## Computed shear modulus and longitudinal speed of sound of crystals that contain magnesium

For 15 crystals that contain magnesium, the table reports the shear modulus and longitudinal speed of sound. These are calculated values: UPET 0.3.1 was used with PET-OMat-S throughout.

```json
[
  {"crystal": "MgAg2", "structure": "cubic Laves", "shear modulus (GPa)": 17.47, "longitudinal speed of sound (km/s)": 3.639},
  {"crystal": "MgHgTeSe", "structure": "P4/mmm", "shear modulus (GPa)": 23.88, "longitudinal speed of sound (km/s)": 3.451},
  {"crystal": "CaMgAsBr", "structure": "Pmm2", "shear modulus (GPa)": 6.55, "longitudinal speed of sound (km/s)": 3.428},
  {"crystal": "Sr2MgCd3Bi2Sb2", "structure": "Cm", "shear modulus (GPa)": 14.98, "longitudinal speed of sound (km/s)": 2.946},
  {"crystal": "MgNi3C", "structure": "Pm-3m", "shear modulus (GPa)": 67.43, "longitudinal speed of sound (km/s)": 6.465},
  {"crystal": "Li4Mg3Bi", "structure": "Im-3m", "shear modulus (GPa)": 17.32, "longitudinal speed of sound (km/s)": 4.049},
  {"crystal": "MgCdSi2P4", "structure": "I-4", "shear modulus (GPa)": 35.86, "longitudinal speed of sound (km/s)": 6.264},
  {"crystal": "Mg2Cd4Te3S3", "structure": "P3m1", "shear modulus (GPa)": 14.30, "longitudinal speed of sound (km/s)": 3.667},
  {"crystal": "MgZnCd2Se4", "structure": "Pm", "shear modulus (GPa)": 17.33, "longitudinal speed of sound (km/s)": 3.824},
  {"crystal": "BaSrMg4Sb4", "structure": "P2/m", "shear modulus (GPa)": 23.83, "longitudinal speed of sound (km/s)": 4.049},
  {"crystal": "LiMgPd2", "structure": "Heusler", "shear modulus (GPa)": 35.10, "longitudinal speed of sound (km/s)": 4.373},
  {"crystal": "Mg4Se3S", "structure": "P3m1", "shear modulus (GPa)": 15.77, "longitudinal speed of sound (km/s)": 4.826},
  {"crystal": "MgHfAs2", "structure": "I-42d", "shear modulus (GPa)": 14.46, "longitudinal speed of sound (km/s)": 3.744},
  {"crystal": "Mg3ZnBe2Cd2S8", "structure": "P2", "shear modulus (GPa)": 26.34, "longitudinal speed of sound (km/s)": 5.577},
  {"crystal": "MgBe3Te4", "structure": "P-43m", "shear modulus (GPa)": 25.41, "longitudinal speed of sound (km/s)": 4.229}
]
```

The highest shear modulus in the table belongs to MgNi3C, at 67.43 GPa. The lowest belongs to CaMgAsBr, at 6.55 GPa. The longitudinal speed of sound and the shear modulus tend to go together in this table: a higher longitudinal speed of sound usually comes with a higher shear modulus. Not every pair follows the trend. Mg4Se3S, whose longitudinal speed of sound is higher than that of MgHgTeSe (4.826 km/s versus 3.451 km/s), has a shear modulus of 15.77 GPa, which is lower than the 23.88 GPa found for MgHgTeSe.